**Calculated band gap, formation energy, minimum optical phonon frequency and mean nearest-neighbour distance of crystals of space group Cm**

The band gap, formation energy, minimum optical phonon frequency and mean nearest-neighbour distance of 7 crystals of space group Cm were computed with PBE. The unnamed code was used for all runs, and the table shows the results.

```
crystal      band gap (eV)  formation energy (eV/atom)  min. optical phonon at Γ (cm⁻¹)  mean nearest-neighbour distance (Å)
ScGaO3               2.804                      -2.591                            55.79                                1.941
Zn4Te2SeS            0.925                      -0.582                            46.53                                2.479
ScGaIn2N4            0.846                      -0.417                            91.31                                2.055
In4As2PN             0.000                      -0.049                            40.44                                2.410
Si5Sn2Pb             0.000                       0.239                            43.05                                2.509
Si3Ge4Sn2C           0.000                       0.253                            43.42                                2.293
Si3Ge3Sn2C2          0.000                       0.346                            47.26                                2.137
```

ScGaIn2N4 has the highest minimum optical phonon frequency in the table, 91.31 cm⁻¹. In4As2PN has the lowest, 40.44 cm⁻¹. In general, a higher minimum optical phonon frequency goes with a smaller mean nearest-neighbour distance. Compare Zn4Te2SeS with In4As2PN. The minimum optical phonon frequency is 46.53 cm⁻¹ for Zn4Te2SeS and 40.44 cm⁻¹ for In4As2PN. The mean nearest-neighbour distance is 2.479 Å for Zn4Te2SeS and 2.410 Å for In4As2PN, so it is larger for the crystal with the higher minimum optical phonon frequency.

Band gaps from PBE are usually smaller than measured ones.